# Results for point defects in crystals that contain zirconium: density of states near the Fermi level, maximum shift of a host atom and outward shift of the neighbours

The unnamed code was used with PBEsol to calculate the density of states near the Fermi level, maximum shift of a host atom and outward shift of the neighbours of 9 point defects in crystals that contain zirconium. The table gives the results.

```
crystal,crystal structure,defect,DOS within 0.4 eV of the Fermi level (states/eV per atom),max. shift of a host atom (Å),mean outward shift of neighbours (Å)
ZrHfWMo3,R3m,"Mo vacancy, cell of 23 atoms",0.779,0.128,-0.1
ZrHf2MoPb2,Immm,"Zr vacancy, cell of 35 atoms",0.635,0.314,-0.1
ZrHfN,Pmn2_1,"Hf vacancy, cell of 23 atoms",0.576,0.116,0.0
LiMg14Zr,Amm2,"Mg vacancy (site 2 of 7), cell of 31 atoms",0.497,0.069,0.0
ZrTi5N6,C2/m,"N vacancy (next to 5 Ti and 1 Zr), cell of 35 atoms",0.401,0.111,0.1
ZrHfN2,P4/mmm,"N vacancy (next to 4 Hf and 2 Zr), +1% biaxial strain in the (001) plane, cell of 31 atoms",0.338,0.054,0.0
Zr5Sn2C3,R-3m,"Zr vacancy (site 3 of 3), cell of 29 atoms",0.338,0.151,0.1
ZrN,rock salt,"Zr vacancy, cell of 31 atoms",0.317,0.060,0.1
ZrHfCN,P4/mmm,"Zr vacancy, cell of 31 atoms",0.232,0.082,0.1
```

Crystals with a larger outward shift of the neighbours mostly have a lower density of states near the Fermi level. The N vacancy in ZrTi5N6 and the N vacancy in ZrHfN2 break the tendency. With 0.1 Å, the outward shift of the neighbours of the N vacancy in ZrTi5N6 is larger than the 0.0 Å of the N vacancy in ZrHfN2. Its density of states near the Fermi level, 0.401 states/eV per atom, is higher than the 0.338 states/eV per atom of the N vacancy in ZrHfN2.